## Density of states near the Fermi level, lattice parameter c, mean nearest-neighbour distance and density of crystals of the CdI2 type

The table below lists the density of states near the Fermi level, lattice parameter c, mean nearest-neighbour distance and density of 6 crystals of the CdI2 type, all calculated with AM05 in Quantum ESPRESSO.

```
crystal  DOS within 0.2 eV of the Fermi level (states/eV per atom)  c (Å)  mean nearest-neighbour distance (Å)  density (g/cm³)
Ta2C                                                           0.2   4.92                                 2.18             15.2
Hf2N                                                           0.8   5.13                                 2.24             13.5
Hf2C                                                           0.6   5.28                                 2.26             12.7
Zr2C                                                           0.7   5.40                                 2.28              6.4
Ti2N                                                           1.1   4.75                                 2.07              5.0
Ti2C                                                           0.7   4.88                                 2.10              4.6
```

Of all the crystals listed, Zr2C has the largest lattice parameter c, 5.40 Å, while Ti2N has the smallest, 4.75 Å. Every crystal keeps its place whether we order the table by lattice parameter c or by mean nearest-neighbour distance.